The values of distance to the site's neighbours and change in volume per atom shown here for 19 point defects in crystals that contain selenium come from PBE calculations carried out in VASP 6.6.1.

| crystal | crystal structure | defect | mean distance to neighbours (Å) | change in volume (%) |
|---|---|---|---|---|
| YSe | rock salt | 12.5% P | 2.7260 | -0.27 |
| ZnCdSeS | P3m1 | I-doped, −1% biaxial strain in the (0001) plane, cell of 36 atoms | 2.9291 | 2.41 |
| MgCd2Se3 | P3m1 | As-doped, cell of 36 atoms | 2.6274 | -0.09 |
| Cu2HgSiSe4 | I-4 | Bi-doped, cell of 32 atoms | 2.7702 | 3.58 |
| Cd3TeSe2 | P3m1 | Sb-doped, cell of 24 atoms | 2.8011 | -0.27 |
| ZnCd2TeSe2 | P3m1 | 12.5% Bi | 2.8654 | 2.31 |
| Zn4Te3Se | R3m | Bi-doped, cell of 32 atoms | 2.6940 | 0.38 |
| Mg3SeO2 | P-3m1 | F-doped, cell of 24 atoms | 2.4189 | 4.04 |
| Pb5SeS4 | Immm | 12.5% P | 2.9313 | -1.04 |
| Zn2HgSeS2 | P3m1 | 25% Al | 2.4404 | -0.84 |
| MgZnSe2 | R-3m | Cu-doped, cell of 28 atoms | 2.6663 | -0.66 |
| Pb3SeS2 | Cmmm | 16.7% In | 2.9979 | -2.03 |
| Mg2Cd4Se3S3 | P-3m1 | 25% Ag | 2.7533 | -1.60 |
| BaSeS | Cc | As-doped, cell of 24 atoms | 2.3853 | 1.85 |
| IrTeSe | R3 | P-doped, cell of 24 atoms | 2.4477 | -2.22 |
| GaAgSe2 | I-42d | 12.5% Pb | 2.8149 | 2.93 |
| Sb4Te3Se3 | P-1 | Br-doped, cell of 30 atoms | 3.1034 | 3.43 |
| KNaSe | half-Heusler | 12.5% Sr | 3.0348 | 1.44 |
| Zn3Cd2SeS4 | R3m | As-doped, cell of 30 atoms | 2.4376 | 0.90 |

There is no clear trend linking the distance to the site's neighbours to the change in volume per atom in this set.